The table below lists the elastic constant C12 and density of 12 crystals of space group P6/mmm, calculated with PBEsol in the unnamed plane-wave code.

| crystal | C12 (GPa) | density (g/cm³) |
|---|---|---|
| Cu3W4 | 279 | 16.03 |
| YIr5 | 182 | 17.15 |
| ThRu3B2 | 182 | 11.64 |
| SrPt6B2 | 139 | 14.35 |
| ZnCo | 128 | 7.48 |
| In2Ni3Sb | 119 | 8.71 |
| ZrCo6Si6 | 109 | 6.69 |
| WO3 | 91 | 6.43 |
| Ti | 87 | 4.83 |
| HfB2 | 69 | 11.38 |
| WS3 | 38 | 4.26 |
| WSe3 | 32 | 5.50 |

The lowest elastic constant C12 is obtained for WSe3 (32 GPa) and the highest elastic constant C12 for Cu3W4 (279 GPa). On the whole, density increases along with elastic constant C12: where the elastic constant C12 is higher, the density is usually higher too. An exception is found for ZrCo6Si6 and HfB2: ZrCo6Si6 has the higher elastic constant C12 of the two (109 GPa against 69 GPa), yet its density is lower (6.69 g/cm³ against 11.38 g/cm³). A steady decrease in elastic constant C12 is seen when one element is replaced by the next one down its group: WO3 91 GPa, WS3 38 GPa, WSe3 32 GPa.